The table below lists the minimum direct gaps of 7 crystals of space group Pm-3m, calculated with LDA in Elk. Structural relaxation had been carried out beforehand using PBEsol. Unlike the other columns, the mean atomic mass is determined by the formula alone and is not a result of the calculations.

| crystal | minimum direct gap (eV) | mean atomic mass (u) |
|---|---|---|
| Zr3HfO8 | 3.278 | 48.35 |
| Sr4SeS3 | 2.162 | 65.70 |
| Zr3TiO8 | 1.626 | 37.46 |
| Ca3AsCl3 | 1.568 | 43.07 |
| Ca3PCl3 | 1.547 | 36.79 |
| Ca3SbN | 0.317 | 51.20 |
| Sr3BiN | 0.204 | 97.17 |

Among the crystals considered, Zr3HfO8 has the largest minimum direct gap (3.278 eV) and Sr3BiN the smallest (0.204 eV). No clear relation between the mean atomic mass and the minimum direct gap is apparent in these data.